A comparison of density of states near the Fermi level and maximum shift of a host atom across point defects in crystals that contain aluminium

For 9 point defects in crystals that contain aluminium, the density of states near the Fermi level and maximum shift of a host atom were calculated with PBE, using VASP, and the results are collected in the following table.

```json
[
  {"crystal": "Zr4Al3", "crystal structure": "P6/mmm", "defect": "Zr-on-Al antisite, cell of 28 atoms", "DOS within 0.4 eV of the Fermi level (states/eV per atom)": 0.767, "max. shift of a host atom (Å)": 0.1},
  {"crystal": "Nb2AlC", "crystal structure": "P6_3/mmc", "defect": "Nb-on-Al antisite, cell of 32 atoms", "DOS within 0.4 eV of the Fermi level (states/eV per atom)": 0.433, "max. shift of a host atom (Å)": 0.1},
  {"crystal": "ZrAl2", "crystal structure": "P6_3/mmc", "defect": "Al-on-Zr antisite, cell of 36 atoms", "DOS within 0.4 eV of the Fermi level (states/eV per atom)": 0.406, "max. shift of a host atom (Å)": 0.1},
  {"crystal": "Mg14AlBi", "crystal structure": "P-6m2", "defect": "Al interstitial, cell of 33 atoms", "DOS within 0.4 eV of the Fermi level (states/eV per atom)": 0.405, "max. shift of a host atom (Å)": 1.0},
  {"crystal": "Al3Pd2", "crystal structure": "P-3m1", "defect": "B interstitial, cell of 31 atoms", "DOS within 0.4 eV of the Fermi level (states/eV per atom)": 0.266, "max. shift of a host atom (Å)": 0.3},
  {"crystal": "Al3CuPt", "crystal structure": "P3m1", "defect": "Pt vacancy, cell of 29 atoms", "DOS within 0.4 eV of the Fermi level (states/eV per atom)": 0.227, "max. shift of a host atom (Å)": 0.2},
  {"crystal": "AlCuPt2", "crystal structure": "P4/mmm", "defect": "Al-on-Cu antisite, cell of 32 atoms", "DOS within 0.4 eV of the Fermi level (states/eV per atom)": 0.215, "max. shift of a host atom (Å)": 0.1},
  {"crystal": "Al5CuWMo", "crystal structure": "Cmmm", "defect": "Mo-on-W antisite, +1.5% biaxial strain in the (110) plane, cell of 32 atoms", "DOS within 0.4 eV of the Fermi level (states/eV per atom)": 0.192, "max. shift of a host atom (Å)": 0.0},
  {"crystal": "Al3Pt2", "crystal structure": "P-3m1", "defect": "H interstitial, cell of 31 atoms", "DOS within 0.4 eV of the Fermi level (states/eV per atom)": 0.188, "max. shift of a host atom (Å)": 0.2}
]
```

The Zr-on-Al antisite in Zr4Al3 stands at the upper end of the range, with a density of states near the Fermi level of 0.767 states/eV per atom, and the H interstitial in Al3Pt2 at the lower end, with 0.188 states/eV per atom. The maximum shift of a host atom and the density of states near the Fermi level show no discernible correlation here. The mean density of states near the Fermi level is 0.210 states/eV per atom among the 3 crystals that contain platinum and 0.412 states/eV per atom among those that do not.